### Computed elastic constant C33 and transverse speed of sound of selected crystals of space group P4/mmm that contain cobalt

We computed the elastic constant C33 and transverse speed of sound of 12 crystals of space group P4/mmm that contain cobalt with PET-OMat-S in UPET. The values are listed below. Unlike the other columns, the mean atomic mass does not come from the calculations but simply from the formula.

```
crystal,mean atomic mass (u),C33 (GPa),transverse speed of sound (km/s)
YCoGe5,73,123,1.964
CoCuW2,123,260,2.321
Co2AgIr,104,210,2.325
AlCo5Si4,43,204,2.748
Fe4CoPd5,81,222,2.756
FeCoPd2,82,220,2.779
TiNbCo2,65,276,2.805
Co3Cu,60,219,2.988
Co2RhW,101,369,3.189
MnFe2Co,56,264,3.200
TiNbCo6,62,275,3.431
Cr2CoPd,67,317,3.481
```

- Of all entries, Co2RhW shows the highest elastic constant C33, at 369 GPa, while YCoGe5 shows the lowest elastic constant C33, at 123 GPa.
- In most cases, a higher elastic constant C33 goes together with a higher transverse speed of sound.
- The trend does not hold for CoCuW2 and Co3Cu. Although CoCuW2 has the higher elastic constant C33 of the two (260 GPa against 219 GPa), its transverse speed of sound is lower than that of Co3Cu (2.321 km/s against 2.988 km/s).
- TiNbCo2 and TiNbCo6 have nearly the same elastic constant C33 (276 GPa and 275 GPa), but their transverse speed of sound differs clearly: 2.805 km/s for TiNbCo2 and 3.431 km/s for TiNbCo6.